### Table of mean nearest-neighbour distance and surface energy for films with (11-20) faces

For 11 films with (11-20) faces I calculated the mean nearest-neighbour distance and surface energy with PET-OMat-S, running the calculations in UPET 0.3.1. The results are in the table that follows.

| crystal | crystal structure | film | mean nearest-neighbour distance (Å) | surface energy (J/m²) |
|---|---|---|---|---|
| GaInSbAs(11-20) | R3m | 4.4 Å | 2.56 | 0.3 |
| SiC(11-20) | NiAs type | 5.7 Å | 1.88 | 1.1 |
| TiMoC(11-20) | P3m1 | 6.0 Å | 2.04 | 3.0 |
| GaAlN2(11-20) | R3m | 7.8 Å | 1.87 | 2.0 |
| AlInP2(11-20) | P3m1 | 14.0 Å | 2.41 | 0.6 |
| ZrTiN2(11-20) | P-6m2 | 6.1 Å | 2.05 | 2.0 |
| Ga3Sb2As(11-20) | P3m1 | 6.4 Å | 2.58 | 0.5 |
| TaNb2N3(11-20) | P-6m2 | 7.3 Å | 2.14 | 2.7 |
| AlBAs2(11-20) | R3m | 9.3 Å | 2.17 | 0.5 |
| CaMg(11-20) | R-3m | 3.7 Å | 3.35 | 0.5 |
| Al2InAs3(11-20) | P3m1 | 6.2 Å | 2.49 | 0.6 |

The largest mean nearest-neighbour distance in the table belongs to CaMg(11-20), at 3.35 Å, and the smallest to GaAlN2(11-20), at 1.87 Å. A larger mean nearest-neighbour distance usually goes with a lower surface energy here. The tendency does not hold for TaNb2N3(11-20) and SiC(11-20). The mean nearest-neighbour distance of TaNb2N3(11-20) is 2.14 Å and that of SiC(11-20) is 1.88 Å, but the surface energy of TaNb2N3(11-20), 2.7 J/m², is higher than the 1.1 J/m² of SiC(11-20). The tendency is likewise broken by TiMoC(11-20) and GaAlN2(11-20): the mean nearest-neighbour distance is larger for TiMoC(11-20) (2.04 Å) than for GaAlN2(11-20) (1.87 Å), but the surface energy is higher for TiMoC(11-20) (3.0 J/m²) than for GaAlN2(11-20) (2.0 J/m²). Compare TaNb2N3(11-20) with AlBAs2(11-20). With 2.14 Å and 2.17 Å, the two are almost alike in mean nearest-neighbour distance, yet the surface energy is 2.7 J/m² for TaNb2N3(11-20) and 0.5 J/m² for AlBAs2(11-20).